Volume per atom, elastic constant C12 and transverse speed of sound of crystals of space group P-6m2

We calculated the volume per atom, elastic constant C12 and transverse speed of sound of 8 crystals of space group P-6m2 with PET-OMat-S. The runs were done in UPET. The table shows the results.

```
crystal	volume per atom (Å³)	C12 (GPa)	transverse speed of sound (km/s)
TaVN2	9.836	161	4.519
TiMn6Al3As3	13.979	100	3.816
AlCo6P4	11.221	141	3.398
Co3Cu	11.073	139	2.907
CoNi4Cu5	11.226	145	2.804
Ni2AsP	13.434	134	2.645
Fe2CoPd	12.605	115	1.912
Zr7V	22.364	91	1.838
```

The elastic constant C12 is highest for TaVN2 (161 GPa) and lowest for Zr7V (91 GPa). Crystals with a larger volume per atom mostly have a lower elastic constant C12. The tendency does not hold for CoNi4Cu5 and Co3Cu. The volume per atom of CoNi4Cu5 is larger (11.226 Å³, against 11.073 Å³ for Co3Cu). Its elastic constant C12 is higher (145 GPa, against 139 GPa).